# Notes on density of states near the Fermi level and change in volume per atom of point defects in crystals that contain carbon

The table below lists the density of states near the Fermi level and change in volume per atom of 8 point defects in crystals that contain carbon, which I calculated with TPSS in VASP.

| crystal | crystal structure | defect | DOS within 0.4 eV of the Fermi level (states/eV per atom) | change in volume (%) |
|---|---|---|---|---|
| TaNbC2 | P-6m2 | 25% P, +1.5% biaxial strain in the (0001) plane | 0.642 | 6.136 |
| Hf2Ti2CN | Pm | 25% V | 0.526 | -4.535 |
| ScCrC2 | P6_3/mmc | N-doped, cell of 32 atoms | 0.502 | -0.276 |
| Hf8C5 | R-3m | 12.5% Zr | 0.415 | 0.617 |
| HfNb3Al2C2 | P3m1 | 12.5% Ga | 0.346 | 0.022 |
| Ta3WC2 | P3m1 | Nb-doped, cell of 24 atoms | 0.322 | 0.162 |
| Si8Ge7C | Amm2 | 14.3% As | 0.135 | -0.399 |
| Si6GeC5 | Pmm2 | 20% B | 0.064 | 3.826 |

Of all entries, TaNbC2 with 25% P comes out with the largest change in volume per atom (6.136 %). The smallest change in volume per atom is that of Hf2Ti2CN with 25% V, at -4.535 %. The density of states near the Fermi level and the change in volume per atom do not appear to be related in any clear way here.